Here we look at 11 crystals of space group Pm-3n. Their volume per atom and density, given in the table, come from calculations with r2SCAN carried out in the unnamed plane-wave code. Only the mean atomic mass does not stem from the calculations, since the formula already determines it.

```
crystal  mean atomic mass (u)  volume per atom (Å³)  density (g/cm³)
Zr                       91.2                  23.2             6.53
Sn                      118.7                  28.0             7.03
In                      114.8                  27.1             7.04
Ti                       47.9                  17.5             4.55
Co                       58.9                  10.2             9.57
Ge                       72.6                  19.5             6.20
Ga                       69.7                  18.4             6.28
Nb3Sn                    99.4                  18.7             8.84
V                        50.9                  13.5             6.26
Bi                      209.0                  32.0            10.84
Cl                       35.5                  20.4             2.88
```

The volume per atom is largest for Bi, at 32.0 Å³, and smallest for Co, at 10.2 Å³. There is a general tendency for the volume per atom to be larger in crystals whose mean atomic mass is higher, even if not every pair follows it. Co and Cl go against this tendency. Co has the higher mean atomic mass (58.9 u against 35.5 u), yet its volume per atom is smaller: 10.2 Å³ against 20.4 Å³.